This page gives calculated minimum optical phonon frequency, elastic constant C13 and elastic constant C33 for 12 crystals of space group P4mm. The calculations were done in UPET 0.3.1 at the PET-OMat-S level. The mean atomic mass is not a calculated result. It follows directly from the formula.

| crystal | mean atomic mass (u) | min. optical phonon at Γ (cm⁻¹) | C13 (GPa) | C33 (GPa) |
|---|---|---|---|---|
| V2CdC2 | 47.66 | 52.3 | 41 | 130.38 |
| ZrTaNb2N4 | 64.25 | 64.7 | 152 | 458.60 |
| CaZrPd6B | 86.74 | 67.7 | 122 | 167.12 |
| Ti3Ta3C4N2 | 63.54 | 81.2 | 136 | 573.68 |
| Co3Ni4Cu | 59.39 | 82.2 | 148 | 249.98 |
| FeCoNi2Si8 | 38.07 | 99.7 | 122 | 188.62 |
| TaWMo2N2 | 97.45 | 102.6 | 189 | 497.57 |
| Mn2Ni3Ir3 | 107.83 | 110.9 | 146 | 272.60 |
| RuMoSi3Ge | 58.98 | 116.6 | 105 | 352.72 |
| MnAlNiPd | 61.76 | 124.8 | 136 | 159.69 |
| Al2NiCu | 44.05 | 150.9 | 98 | 225.52 |
| TiAlNiRu | 58.65 | 164.9 | 114 | 308.88 |

On the whole, the mean atomic mass and the elastic constant C13 go up together: a higher mean atomic mass tends to come with a higher elastic constant C13. CaZrPd6B and Co3Ni4Cu go the other way. Although the mean atomic mass of CaZrPd6B (86.74 u) is higher than that of Co3Ni4Cu (59.39 u), the elastic constant C13 of CaZrPd6B (122 GPa) is lower than that of Co3Ni4Cu (148 GPa). Of all crystals in the table, TaWMo2N2 has the highest elastic constant C13 (189 GPa) and V2CdC2 the lowest elastic constant C13 (41 GPa). Looking at the 3 crystals that contain nitrogen, their elastic constant C13 averages 159 GPa. The other crystals average 115 GPa. Calculations like these don't tell us whether all of these crystals can actually be made, and some of them exist only on paper.